### Point defects in crystals that contain selenium: calculated maximum gap near the Fermi level and maximum atomic spin moment

The following data cover 15 point defects in crystals that contain selenium. For each crystal they give the maximum gap near the Fermi level and maximum atomic spin moment, calculated with PBE in VASP 6.6.1.

```
crystal     crystal structure                                      defect  max. gap near the Fermi level (eV)  max. spin moment of an atom (μB)
Ge4Te3Se                    –                             8.33% Sb, sheet                                 0.7                             0.081
SnSe2                   I-42d                  As-doped, cell of 30 atoms                                 0.5                             0.354
Li4PbSe2I2             P4/mmm                   S-doped, cell of 36 atoms                                 0.8                             0.060
PtSn2Se2S4                  –           Sb-doped, sheet, cell of 27 atoms                                 1.0                             0.130
Sc2MnSe4             I4_1/amd                  Zn-doped, cell of 28 atoms                                 0.3                             4.229
GaSe                        –                             5.56% As, sheet                                 1.2                             0.190
GeSe                        –           Cl-doped, sheet, cell of 32 atoms                                 1.4                             0.082
GaInSe2                     –         Ga vacancy, sheet, cell of 31 atoms                                 1.2                             0.039
SnSeS                       –                             8.33% As, sheet                                 0.6                             0.147
Cs5AgSe3                P-62m  Cs vacancy (3-fold site), cell of 26 atoms                                 1.0                             0.058
Ga2HgSe4                  I-4                                      25% Ti                                 1.0                             0.680
NaCrSe2                  R-3m           Li interstitial, cell of 29 atoms                                 0.7                             3.133
Mg2SeS                  P-4m2                Mg vacancy, cell of 31 atoms                                 2.4                             0.299
YHSe                    P-6m2                  Bi-doped, cell of 24 atoms                                 1.4                             0.279
SnSe2O6                  Pa-3                   V-doped, cell of 36 atoms                                 1.9                             0.954
```

The maximum atomic spin moment ranges from 0.039 μB for the Ga vacancy in GaInSe2 to 4.229 μB for Zn-doped Sc2MnSe4. Within this table, the maximum gap near the Fermi level and the maximum atomic spin moment show no evident correlation.